**Calculated band gap, mean nearest-neighbour distance, density and lattice parameter c of crystals of space group C222 that contain oxygen**

We calculate the band gap, mean nearest-neighbour distance, density and lattice parameter c of 10 crystals of space group C222 that contain oxygen with r2SCAN, using VASP, and collect the results in the table below.

```
crystal    band gap (eV)  mean nearest-neighbour distance (Å)  density (g/cm³)  c (Å)
Hf3TiO8            3.498                               2.0036              7.4  5.559
Sc2TaNbO8          2.811                               1.9922              5.1  5.565
TiSi2O6            4.615                               1.6360              2.4  5.812
HfVMo2O8           0.000                               1.9767              6.0  5.506
HfW3O8             0.000                               1.9855             10.4  5.662
ZrSi2O6            5.588                               1.6528              2.6  5.999
ZrHfNb2O8          0.000                               2.0436              5.9  5.641
Ti2TaNbO8          0.000                               1.9930              5.5  5.532
HfSi2O6            5.533                               1.6495              3.6  5.968
TaNb3O8            0.000                               1.9876              6.8  5.710
```

In most cases a higher density comes with a smaller band gap. Hf3TiO8 departs from this tendency. Its density is higher than that of Ti2TaNbO8 (7.4 g/cm³ against 5.5 g/cm³), but its band gap is larger (3.498 eV against 0.000 eV). For the 3 crystals that contain silicon, the mean band gap is 5.245 eV, compared with 0.901 eV for the rest.